This table holds 10 films with (110) faces that contain aluminium. Its columns give the density of states near the Fermi level, surface energy and mean nearest-neighbour distance. All values came from PBE calculations in SIESTA.

| crystal | crystal structure | film | DOS within 0.2 eV of the Fermi level (states/eV per atom) | surface energy (J/m²) | mean nearest-neighbour distance (Å) |
|---|---|---|---|---|---|
| AlRu(110) | CsCl type | 6.3 Å | 0.98 | 2.35 | 2.589 |
| AlCo(110) | CsCl type | 10.0 Å | 0.62 | 2.28 | 2.447 |
| TaAl(110) | P4/mmm | 11.9 Å | 0.57 | 2.17 | 2.809 |
| V2ZnAl(110) | P4/mmm | 5.5 Å | 1.11 | 2.13 | 2.571 |
| AlFe(110) | CsCl type | 10.1 Å | 0.98 | 1.91 | 2.483 |
| AlRh(110) | CsCl type | 12.7 Å | 0.33 | 1.90 | 2.560 |
| AlNi(110) | CsCl type | 14.2 Å | 0.50 | 1.74 | 2.479 |
| AlCu(110) | P4/mmm | 8.2 Å | 0.39 | 1.28 | 2.605 |
| AlPd(110) | CsCl type | 8.6 Å | 0.39 | 1.26 | 2.602 |
| Al(110) | fcc | 5.6 Å | 0.45 | 1.01 | 2.815 |

The density of states near the Fermi level ranged from 0.33 states/eV per atom for AlRh(110) to 1.11 states/eV per atom for V2ZnAl(110). We saw a tendency in the table. Where the surface energy was higher, the density of states near the Fermi level was mostly higher too. Compare AlRh(110) with Al(110). The surface energy of AlRh(110) was 1.90 J/m², that of Al(110) was 1.01 J/m². The density of states near the Fermi level came to 0.33 states/eV per atom and 0.45 states/eV per atom. So the density of states near the Fermi level of AlRh(110) was lower, against the tendency.